## Computed volume per atom and band gap across crystals of space group P-42m

The table lists volume per atom and band gap for 15 crystals of space group P-42m, all calculated with PBE in CP2K 2026.2.

```
crystal       volume per atom (Å³)  band gap (eV)
Zr2HfTiO8                   11.055           3.33
ScAl2GaN4                   11.907           2.87
ScAlGa2N4                   12.207           2.37
AlGa2SbN4                   13.344           0.00
YScAl2N4                    13.416           1.76
YGa2InN4                    14.493           0.79
Y2ScAlN4                    15.300           0.85
ZrHf2TiS8                   20.075           0.64
ZrHf3S8                     20.505           0.91
Zr3HfS8                     20.756           0.92
ZrHf3Se8                    24.026           0.41
CdPtPb                      24.429           0.00
NaLi2TiCuSe4                25.463           1.52
TaSiGe4Pb2                  28.153           0.00
MgSn5As4                    31.160           0.00
```

Although AlGa2SbN4 and YScAl2N4 are close in volume per atom, at 13.344 Å³ and 13.416 Å³, their band gaps of 0.00 eV and 1.76 eV are well apart. In crystals whose volume per atom is larger, the band gap is mostly smaller. NaLi2TiCuSe4 goes against this: its volume per atom is larger than that of AlGa2SbN4 (25.463 Å³ against 13.344 Å³), yet its band gap of 1.52 eV is larger than the 0.00 eV of AlGa2SbN4. Taking only the 4 crystals that contain scandium gives a mean band gap of 1.96 eV. All other entries give 0.77 eV. Volumes from PBE tend to be a little too large, which makes the densities a little too low. Bear in mind that some of these crystals exist only on paper. Calculations like these do not show whether they can be made.